Calculations with HSE06@PBE in GPAW 26.7.0 give the band gaps of 10 crystals of three elements. The table collects the results. Before these calculations, all structures were relaxed with PBE. The column for mean atomic mass is taken from the formula alone, not from the calculations.

```
crystal           mean atomic mass (u)  band gap (eV)
Cs4Br3Cl (Cmmm)                  100.9          5.441
MgWO4 (P2/c)                      45.4          5.084
Cs2GeCl6 (Fm-3m)                  61.2          3.451
CsPbBr3 (I4/mcm)                 116.0          2.512
Al5AgS8 (F-43m)                   35.7          2.391
Hf2S3O (P2_1)                     78.2          2.290
Ag3BO3 (R-3c)                     54.6          2.143
GaAlAs2 (C222)                    61.6          1.660
Pb4TeS3 (P1)                     131.6          0.939
In3BP4 (Pm)                       59.9          0.786
```

No clear connection between the band gap and the mean atomic mass can be seen here. The 3 crystals that contain caesium have a mean band gap of 3.801 eV. For the others, the mean is 2.185 eV.